Using CP2K with rev-vdW-DF2, we calculated the lattice parameter b and lattice parameter a of 6 crystals of space group Imm2 that contain carbon. Here are the numbers. The mean atomic mass needs no calculation of this kind, since the formula fixes it.

| crystal | mean atomic mass (u) | b (Å) | a (Å) |
|---|---|---|---|
| TiSi2C3 | 23.34 | 3.072 | 2.800 |
| Si2SnC3 | 35.15 | 3.149 | 2.824 |
| TaSi2C3 | 45.53 | 3.087 | 2.791 |
| TiTaVC3 | 52.63 | 4.321 | 3.053 |
| ZrHf4C4N | 86.72 | 4.619 | 3.272 |
| ZrHf4CN4 | 87.32 | 4.553 | 3.224 |

The lattice parameter b and the lattice parameter a mostly move together here. A crystal with a larger lattice parameter b usually also has a larger lattice parameter a. For TaSi2C3 against TiSi2C3 it works the other way: the larger lattice parameter b belongs to TaSi2C3 (3.087 Å against 3.072 Å), but the lattice parameter a of TaSi2C3 is smaller (2.791 Å against 2.800 Å). Among the 3 crystals that contain silicon, the mean lattice parameter b comes to 3.103 Å. The other crystals reach a mean of 4.498 Å.

Whether all of these crystals can be made is not something these calculations show, and a few exist only on paper.